Below are calculated values of density, band gap and mean nearest-neighbour distance for 18 crystals that contain oxygen. The calculations used r2SCAN+SOC in the unnamed plane-wave code. The mean atomic mass is given for reference. It follows from the formula alone.

| crystal | structure | mean atomic mass (u) | density (g/cm³) | band gap (eV) | mean nearest-neighbour distance (Å) |
|---|---|---|---|---|---|
| La3YO | Pm-3m | 104 | 6.2 | 0.0 | 2.8116 |
| BaO | NiAs type | 77 | 6.2 | 2.9 | 2.7413 |
| CaCd3O4 | Pm-3m | 55 | 7.0 | 0.4 | 2.3617 |
| Ti4O | Pm-3m | 41 | 4.8 | 0.0 | 2.2455 |
| Ba2ZrTiO6 | P4/mmm | 51 | 6.1 | 2.7 | 2.1855 |
| BaNaTi2O6 | P4/mmm | 35 | 4.8 | 0.0 | 2.1283 |
| KTi2BiO6 | Fm-3m | 44 | 6.2 | 1.5 | 2.1083 |
| Li2NbBiO6 | P4/m | 41 | 5.7 | 0.3 | 2.0702 |
| SnO2 | rutile | 50 | 6.9 | 1.8 | 2.0592 |
| HfO2 | Pbca | 70 | 8.9 | 4.9 | 2.0446 |
| ZrO2 | I4/m | 41 | 4.7 | 4.4 | 1.9923 |
| RuO2 | rutile | 44 | 7.1 | 0.0 | 1.9356 |
| Li7BiO6 | R3 | 25 | 4.3 | 2.8 | 1.9268 |
| Li7NbO6 | R3 | 17 | 3.1 | 4.3 | 1.9175 |
| Ta2O5 | C2/m | 63 | 6.0 | 3.7 | 1.8667 |
| SiO2 | Pbca | 20 | 4.1 | 6.9 | 1.7541 |
| TiSi2O6 | C222 | 22 | 2.4 | 4.7 | 1.6350 |
| YB3O6 | Ibam | 22 | 3.7 | 5.6 | 1.4745 |

A larger band gap usually goes with a smaller mean nearest-neighbour distance here. This is a tendency, not a strict rule. BaO has a larger band gap than RuO2, at 2.9 eV against 0.0 eV. Yet its mean nearest-neighbour distance is larger, at 2.7413 Å against 1.9356 Å.